**Fermi velocity and density of states near the Fermi level for a set of crystals that contain copper**

For this exercise I calculated the Fermi velocity and density of states near the Fermi level of 11 crystals that contain copper with PBE, running VASP 6.6.1, and collected the results in the table below. Only the mean atomic mass is not a calculated result here. The formula determines it.

| crystal | mean atomic mass (u) | mean Fermi velocity (×10⁵ m/s) | DOS within 0.2 eV of the Fermi level (states/eV per atom) |
|---|---|---|---|
| TiFeCoCu (P4mm) | 56.55 | 2.1 | 0.74 |
| NiCuRu (Fmm2) | 74.44 | 2.6 | 1.45 |
| TiCu2Ag (F-43m) | 70.71 | 3.0 | 0.89 |
| CuRu3 (P4/mmm) | 91.69 | 3.8 | 1.30 |
| CaLiAlCu (F-43m) | 34.39 | 4.2 | 0.62 |
| TaCu (WC type) | 122.25 | 4.7 | 0.65 |
| CuPbS2 (P4/mmm) | 83.72 | 4.8 | 0.61 |
| BaGaCu2 (R-3m) | 83.54 | 5.7 | 0.52 |
| AlCuPt2 (P4/mmm) | 120.17 | 5.9 | 0.20 |
| InCu (P3m1) | 89.18 | 8.8 | 0.39 |
| Cu2Sn (I4/mmm) | 81.93 | 11.0 | 0.27 |

I see a tendency for density of states near the Fermi level and Fermi velocity to move in opposite directions, with some exceptions. Not every pair fits. The Fermi velocity of CuRu3 is higher than that of TiFeCoCu (3.8 ×10⁵ m/s against 2.1 ×10⁵ m/s), although the density of states near the Fermi level of CuRu3 is higher (1.30 states/eV per atom against 0.74 states/eV per atom). The highest density of states near the Fermi level in the table belongs to NiCuRu (1.45 states/eV per atom), the lowest to AlCuPt2 (0.20 states/eV per atom).